**Mean nearest-neighbour distance, bulk modulus, formation energy and transverse speed of sound for a set of crystals of space group P1**

The table below lists the mean nearest-neighbour distance, bulk modulus, formation energy and transverse speed of sound of 11 crystals of space group P1, calculated with PET-MAD-S 1.6+D3(BJ) in UPET 0.3.1.

```
crystal        mean nearest-neighbour distance (Å)  bulk modulus (GPa)  formation energy (eV/atom)  transverse speed of sound (km/s)
Al4Cu4TeSe3S4                                 2.33               74.79                       -0.81                              2.64
TaNbP2                                        2.52              172.56                       -1.11                              3.39
Zr2Zn4SiGeN8                                  1.88              169.26                       -0.90                              3.53
ScAl3B2N6                                     1.70              237.52                       -1.45                              6.14
Ga6In6Sb9As2P                                 2.57               50.45                       -0.24                              2.19
GeSnTeS3                                      2.32               21.86                       -0.39                              1.76
Al4Cu4Te3SeS4                                 2.36               69.84                       -0.71                              2.54
Zn2Cd4Te5S                                    2.60               45.22                       -0.59                              1.72
AlGa3In2As3P3                                 2.41               69.37                       -0.45                              2.86
Al2Ga3InN6                                    1.92              190.27                       -0.93                              4.37
Al2Cu2TeSeS2                                  2.34               72.03                       -0.76                              2.59
```

Bulk modulus and transverse speed of sound tend to rise together here, with some exceptions. Compare Al2Cu2TeSeS2 with AlGa3In2As3P3. The bulk modulus of Al2Cu2TeSeS2 is higher (72.03 GPa against 69.37 GPa), yet its transverse speed of sound (2.59 km/s) is lower than that of AlGa3In2As3P3 (2.86 km/s). Transverse speed of sound ranges from 1.72 km/s for Zn2Cd4Te5S up to 6.14 km/s for ScAl3B2N6.